The table lists the elastic constant C33, Young's modulus and density of 15 crystals that contain tantalum, calculated with MACE-MPA-0 in MACE.

```
crystal,structure,C33 (GPa),Young's modulus (GPa),density (g/cm³)
Hf2TaC3,I4/mmm,665.49,552.02,13.2
BaSr2Ta3O9,P4/mmm,330.70,189.70,8.1
HfTaNb4N6,P3m1,743.65,432.29,10.2
Ba4ScTa2SbO12,P4/mmm,200.34,176.65,7.0
TiTa2SiC4,P3m1,265.77,164.05,7.8
Sr3Ta2SnO9,P4/mmm,271.70,186.07,7.2
TaNbMn2Ru4,R-3m,401.82,282.94,10.9
TaInSi2O8,I-4m2,406.56,213.30,6.0
TaNbSiC,P4/mmm,450.59,266.48,9.4
Ta2C,P-31m,449.88,311.98,14.9
TaNb4N5,P-6m2,799.03,459.33,9.5
Ta2NbVC2N2,P3m1,550.24,256.34,10.7
ZrHfTaO6,P3m1,326.64,247.42,9.3
HfTa2NbC4,R3m,600.56,524.14,12.3
TaNbB2,R-3m,482.15,470.82,10.1
```

A higher density mostly goes with a higher Young's modulus in these crystals. Counter to this, TiTa2SiC4 combines a higher density than TaInSi2O8 (7.8 g/cm³ against 6.0 g/cm³) with a lower Young's modulus (164.05 GPa against 213.30 GPa).

The 5 crystals that contain oxygen have a mean density of 7.5 g/cm³, the remaining ones 10.9 g/cm³. Extremes of density: maximum 14.9 g/cm³ (Ta2C), minimum 6.0 g/cm³ (TaInSi2O8).

Whether each of these crystals can actually be made is not determined by such calculations, and some are known only on paper.